# Crystals that contain hafnium: elastic constant C44, elastic constant C11, mean nearest-neighbour distance and elastic constant C12

These are calculated values, not measured ones: elastic constant C44, elastic constant C11, mean nearest-neighbour distance and elastic constant C12 for 12 crystals that contain hafnium, computed with MACE-MPA-0 using MACE.

```
crystal,structure,C44 (GPa),C11 (GPa),mean nearest-neighbour distance (Å),C12 (GPa)
BaHfAl2O6,P4/mmm,94,274.1,2.017,174
HfTa4NbC2N4,P3m1,71,546.7,2.228,240
HfMo2SnO8,P-4m2,34,389.5,2.107,251
HfCr2WN4,P3m1,93,399.7,2.114,156
Sr2HfMnO6,P4/mmm,85,306.4,2.127,75
HfZnCu2Se4,I-4,18,74.6,2.470,49
HfCo2Cu,P3m1,27,133.5,2.521,109
ZrHfW2N4,P-6m2,78,367.1,2.204,143
Ba2ZrHfAs4,P4mm,9,36.4,2.735,95
BaHf2PbO6,P4/mmm,80,308.9,2.260,102
HfWSe8,P422,24,94.2,2.576,27
Hf8BN3O4,R-3m,91,336.4,2.254,156
```

The elastic constant C44 and the mean nearest-neighbour distance tend to move in opposite directions in this table. Hf8BN3O4 has a higher elastic constant C44 than HfMo2SnO8 (91 GPa vs. 34 GPa), yet the mean nearest-neighbour distance of Hf8BN3O4 is larger: 2.254 Å vs. 2.107 Å. Of all entries, Ba2ZrHfAs4 has the largest mean nearest-neighbour distance (2.735 Å), while the mean nearest-neighbour distance of BaHfAl2O6 is smallest (2.017 Å). Keep in mind that these calculations say nothing about whether each crystal can be made. Some of them exist only on paper.